Using PBEsol calculations run in the unnamed plane-wave code, the density, bulk modulus and volume per atom were determined for 9 crystals that contain antimony. The results are shown below.

```
crystal        structure  density (g/cm³)  bulk modulus (GPa)  volume per atom (Å³)
MnCoSb4             P2/m             8.23                  91                 20.20
Mg2Bi3SbO12         Cmm2             7.33                 142                 12.45
In2SbAs             P3m1             5.65                  48                 31.34
Al2Ga3InSb6         P31m             5.17                  50                 29.69
Al3In5Sb6AsP          Pm             5.11                  49                 30.30
AlGa5SbAs5          P3m1             5.10                  65                 23.66
Sc2BiSbS4             C2             4.86                  66                 23.43
Al3GaGeSb2Te          Cm             4.44                  53                 27.79
Al4Ga2Sb3AsP2         Pm             4.18                  64                 24.83
```

At 142 GPa, the bulk modulus of Mg2Bi3SbO12 is highest among these crystals, and at 48 GPa, that of In2SbAs is lowest. Without exception, a crystal ranked above another by volume per atom is ranked below it by bulk modulus. Taking the 3 crystals that contain indium as one group, their mean bulk modulus comes to 49 GPa, against 80 GPa for all other crystals in the table.